We now look at 9 crystals of space group Imm2. Their formation energy, effective hole mass and mean nearest-neighbour distance, as given below, come from LDA calculations carried out in SIESTA 5.4.2.

| crystal | formation energy (eV/atom) | hole mass (mₑ) | mean nearest-neighbour distance (Å) |
|---|---|---|---|
| AlGaInAs3 | −0.34 | 0.09 | 2.48 |
| WMo3Se8 | −0.65 | 0.95 | 2.53 |
| MnZnCdS3 | −0.59 | 0.36 | 2.37 |
| Al3AsP2 | −0.57 | 0.35 | 2.37 |
| Zn3Te2Se | −0.32 | 0.19 | 2.51 |
| Zn5Te4Se | −0.30 | 0.20 | 2.55 |
| Sb2CO5 | −1.39 | 1.30 | 1.73 |
| Cd2PbTe2Se | −0.25 | 0.60 | 2.76 |
| WMo3Te8 | −0.17 | 1.35 | 2.72 |

- There is a general tendency for the mean nearest-neighbour distance to be larger in crystals whose formation energy is higher.
- Compare AlGaInAs3 with WMo3Se8. Although the formation energy of AlGaInAs3 (−0.34 eV/atom) is higher than that of WMo3Se8 (−0.65 eV/atom), the mean nearest-neighbour distance of AlGaInAs3 (2.48 Å) is smaller than that of WMo3Se8 (2.53 Å).
- The 4 crystals that contain tellurium have a mean formation energy of −0.26 eV/atom, while the others have a mean of −0.71 eV/atom.